We use VASP to calculate, with HSE06, the minimum direct gaps of 7 crystals of two elements. The table collects the results. r2SCAN+rVV10 supplies the relaxed structures on which these calculations rest. The mean atomic mass does not come from the calculations. It follows from the formula.

```
crystal  structure  minimum direct gap (eV)  mean atomic mass (u)
PbSe        P4/nmm                    1.122                   143
Tl2O          R-3m                    1.159                   142
PbS         P4/nmm                    1.406                   120
TlF      rock salt                    2.877                   112
PbO         P4/nmm                    3.260                   112
CrF6           R-3                    3.288                    24
BaO         P4/nmm                    4.923                    77
```

Where the mean atomic mass is higher, the minimum direct gap tends to be smaller. Compare BaO and CrF6. The mean atomic mass of BaO is higher, 77 u against 24 u, but its minimum direct gap is larger: 4.923 eV against 3.288 eV. The minimum direct gap ranges from 1.122 eV for PbSe to 4.923 eV for BaO.